## A worked example: formation energy, density of states near the Fermi level and mean nearest-neighbour distance in crystals that contain oxygen

We calculated the formation energy, density of states near the Fermi level and mean nearest-neighbour distance of 9 crystals that contain oxygen with rSCAN, running the calculations in VASP 6.6.1. The table gathers the results. Unlike the other values, the mean atomic mass is simply worked out from the formula of each crystal.

| crystal | structure | formation energy (eV/atom) | DOS within 0.2 eV of the Fermi level (states/eV per atom) | mean atomic mass (u) | mean nearest-neighbour distance (Å) |
|---|---|---|---|---|---|
| IrWO5 | Amm2 | -1.5184 | 0.24 | 65.2 | 1.8915 |
| SrAl2SnO6 | P4/mmm | -2.5707 | 0.18 | 35.6 | 1.9811 |
| VPbNO2 | P4/mmm | -1.3614 | 0.27 | 60.8 | 2.0870 |
| NbSnPb2O6 | P4mm | -1.8916 | 0.26 | 72.2 | 2.0982 |
| Sr2TiNbO6 | P4/mmm | -3.2744 | 0.20 | 41.2 | 2.1347 |
| Sr2NbSnO6 | P4/mmm | -2.7487 | 0.35 | 48.3 | 2.1979 |
| Sr2HfNbO6 | P4/mmm | -3.3632 | 0.25 | 54.3 | 2.2086 |
| Sr2NbPbO6 | P4/mmm | -2.4895 | 0.09 | 57.1 | 2.2233 |
| Zr3O | R-3c | -1.5604 | 0.38 | 72.4 | 2.2671 |

Start by finding the ends of the range. VPbNO2 has the highest formation energy in the table, -1.3614 eV/atom, and Sr2HfNbO6 has the lowest formation energy, -3.3632 eV/atom. Sort the rows by mean atomic mass and the formation energy mostly climbs along with it, so a higher mean atomic mass usually means a higher formation energy. The trend breaks for Sr2HfNbO6 and SrAl2SnO6: Sr2HfNbO6 has a higher mean atomic mass (54.3 u, against 35.6 u for SrAl2SnO6), but the formation energy of Sr2HfNbO6 is lower, at -3.3632 eV/atom against -2.5707 eV/atom. The same kind of deviation appears for NbSnPb2O6 and VPbNO2. Although NbSnPb2O6 has the higher mean atomic mass of the two (72.2 u versus 60.8 u), its formation energy is lower: -1.8916 eV/atom for NbSnPb2O6 and -1.3614 eV/atom for VPbNO2. Group the crystals by whether they contain strontium. The 5 that do have a mean formation energy of -2.8893 eV/atom, the others one of -1.5829 eV/atom.